### Crystals of space group Pmm2: minimum optical phonon frequency, volume per atom and maximum zone-centre phonon frequency without LO shift

Listed below are 12 crystals of space group Pmm2 together with their minimum optical phonon frequency, volume per atom and maximum zone-centre phonon frequency without LO shift, as obtained from calculations with SevenNet-l3i5+D3(BJ) in SevenNet.

| crystal | min. optical phonon at Γ (cm⁻¹) | volume per atom (Å³) | max. phonon at Γ, no LO shift (cm⁻¹) |
|---|---|---|---|
| Ba2SrTi3O9 | −100 | 12.7 | 735.59 |
| Mg2HfTiO6 | 39 | 13.1 | 816.86 |
| Sr2HfTiO6 | −133 | 13.1 | 767.21 |
| Mg2TiSnO6 | −121 | 13.2 | 813.50 |
| TiSnPb2O6 | −59 | 13.4 | 703.48 |
| HfTiPb2O6 | −68 | 13.6 | 708.64 |
| ZrTiPb2O6 | −48 | 14.0 | 700.58 |
| ZrSnPb2O6 | −94 | 14.5 | 739.89 |
| ZnSn3O4 | 67 | 17.4 | 489.62 |
| MgSn5O6 | 49 | 17.5 | 556.39 |
| GaInSbP | 73 | 26.9 | 330.26 |
| ZnCdTeSe | 39 | 28.3 | 193.64 |

- Of all crystals listed, ZnCdTeSe shows the largest volume per atom (28.3 Å³). At the other end of the range stands Ba2SrTi3O9, with 12.7 Å³.
- The volume per atom and the maximum zone-centre phonon frequency without LO shift show a broad tendency to run in opposite directions. Crystals with a larger volume per atom mostly have a lower maximum zone-centre phonon frequency without LO shift.
- Against this tendency, Mg2TiSnO6 has a larger volume per atom than Ba2SrTi3O9 (13.2 Å³ and 12.7 Å³) but a higher maximum zone-centre phonon frequency without LO shift (813.50 cm⁻¹ and 735.59 cm⁻¹).
- A comparison of group means shows that the 7 crystals that contain titanium average 13.3 Å³ in volume per atom, and the others 20.9 Å³.

It should be understood that the negative values in the phonon table stand for imaginary frequencies, and that these indicate an instability of the structure in this form.